## Crystals that contain selenium, calculated elastic constant C13, formation energy and Poisson's ratio

Elastic constant C13, formation energy and Poisson's ratio were calculated for 10 crystals that contain selenium with MACE-MPA-0 in MACE and are collected below.

| crystal | structure | C13 (GPa) | formation energy (eV/atom) | Poisson's ratio |
|---|---|---|---|---|
| Tl2CdSe2O6 | R-3m | 31 | −1.0794 | 0.375 |
| CaIn2Se4 | I-42m | 17 | −0.8996 | 0.371 |
| Pd3Se2 | R32 | 42 | −0.2516 | 0.367 |
| ZnSnSe2 | R-3m | 47 | −0.4069 | 0.364 |
| Zn2Hg2SeS3 | P3m1 | 35 | −0.4291 | 0.334 |
| ZnAlSeN | R3m | 70 | −0.6438 | 0.329 |
| Sn3Se2S | P-3m1 | 43 | −0.4234 | 0.326 |
| CeCu2BiSe2O2 | P4mm | 44 | −1.3659 | 0.325 |
| Sn4Se3S5 | R3m | 15 | −0.3771 | 0.233 |
| Mg2SeS | R-3m | 37 | −1.3231 | 0.230 |

In this set, Poisson's ratio does not follow formation energy in any clear way.